The following table summarises calculated transverse speed of sound and Poisson's ratio for 14 crystals of three elements, obtained with optB86b-vdW in VASP.

```
crystal  structure  transverse speed of sound (km/s)  Poisson's ratio
YScN2       P4/mmm                              5.20           0.1957
ZrTaC2      P4/mmm                              4.46           0.2052
Sc2InN3      P-3m1                              4.60           0.2419
TaMoC2      P4/mmm                              4.17           0.2501
ZrRu3C       Pm-3m                              4.06           0.2503
Al2RhOs    Heusler                              3.43           0.2639
Pb2SeS        R-3m                              1.97           0.2685
AlRu2Si     P4/mmm                              3.83           0.2824
Ru3GaC       Pm-3m                              3.57           0.2922
ScAl3N4      P-43m                              4.97           0.3049
In4PN3       P-43m                              2.56           0.3285
MgZnO2        P3m1                              3.21           0.3493
Sc3AlN4      P-43m                              3.80           0.3578
GaAgTe2      P-4m2                              1.56           0.3583
```

Of the crystals listed, GaAgTe2 has the highest Poisson's ratio (0.3583), while the lowest Poisson's ratio belongs to YScN2 (0.1957). The Poisson's ratio and the transverse speed of sound broadly move in opposite directions. Where the Poisson's ratio is higher, the transverse speed of sound is usually lower. The trend does not hold for every pair. For Sc3AlN4 the Poisson's ratio is 0.3578, higher than the 0.2685 of Pb2SeS, but the transverse speed of sound of Sc3AlN4 is 3.80 km/s, which is higher than the 1.97 km/s found for Pb2SeS. A further exception is found in ScAl3N4 and ZrRu3C. With 0.3049, ScAl3N4 has a higher Poisson's ratio than ZrRu3C, which has 0.2503, but the transverse speed of sound of ScAl3N4, 4.97 km/s, is higher than the 4.06 km/s of ZrRu3C.